Films with (100) faces and their calculated mean nearest-neighbour distance, surface energy and electron affinity

The table below gives the mean nearest-neighbour distance, surface energy and electron affinity of 12 films with (100) faces. I calculated all values with PBE in Quantum ESPRESSO.

```
crystal         crystal structure    film  mean nearest-neighbour distance (Å)  surface energy (J/m²)  electron affinity (eV)
Ag2IBr(100)                P4/nmm   8.6 Å                                2.697                  -0.05                   4.280
CuBiSCl2(100)                Cmcm   6.0 Å                                2.423                   0.25                   4.508
SrHfO3(100)                I4/mcm   5.8 Å                                2.101                   1.03                   1.831
MgNiF4(100)                  Cmmm   6.6 Å                                1.958                   0.51                   6.371
MgO(100)                 P4_2/mnm  11.1 Å                                1.924                   0.93                   2.490
YAl3N4(100)                  C2/m   4.9 Å                                1.893                   2.17                   3.412
HfGeO4(100)                  Cmmm   6.6 Å                                1.890                   0.60                   6.324
GeO2(100)                  rutile  20.1 Å                                1.886                   0.80                   6.670
Al2GaInN4(100)                I-4   9.2 Å                                1.885                   2.42                   4.278
TaVO5(100)                 Pmn2_1   5.6 Å                                1.763                   0.49                   4.797
TiSiO4(100)                Pmn2_1   5.7 Å                                1.706                   0.61                   4.478
Li2CN2(100)                I4/mmm   3.7 Å                                1.537                   0.34                   1.409
```

Across this set, the electron affinity gives no reliable indication of the surface energy. With an electron affinity of 4.280 eV, Ag2IBr(100) is close to Al2GaInN4(100) at 4.278 eV. Their surface energies, -0.05 J/m² and 2.42 J/m², are clearly different.